Using VASP, we computed the volume per atom and density of 7 crystals of space group P4/mmm at the PBE level. The results are listed in the table. The column for the mean atomic mass contains values derived from the chemical formulae, not from the calculations.

| crystal | mean atomic mass (u) | volume per atom (Å³) | density (g/cm³) |
|---|---|---|---|
| SrAuSi2 | 85.2 | 20.89 | 6.77 |
| GeSb2Te4 | 118.1 | 30.52 | 6.42 |
| Bi2Se3 | 131.0 | 37.24 | 5.84 |
| Al7Ni8 | 43.9 | 12.90 | 5.65 |
| NaTmI4 | 116.6 | 38.46 | 5.03 |
| CaYI4 | 106.1 | 37.69 | 4.67 |
| LiP2 | 23.0 | 18.72 | 2.04 |

For the majority of entries, a crystal whose volume per atom is larger than that of another also has a higher mean atomic mass. This trend is not without exceptions. NaTmI4 has a larger volume per atom than Bi2Se3 (38.46 Å³ against 37.24 Å³), yet its mean atomic mass is lower (116.6 u against 131.0 u). Among the crystals considered, NaTmI4 has the largest volume per atom (38.46 Å³), whereas Al7Ni8 has the smallest volume per atom (12.90 Å³). With PBE, volumes typically come out slightly larger than measured, so that densities are slightly underestimated.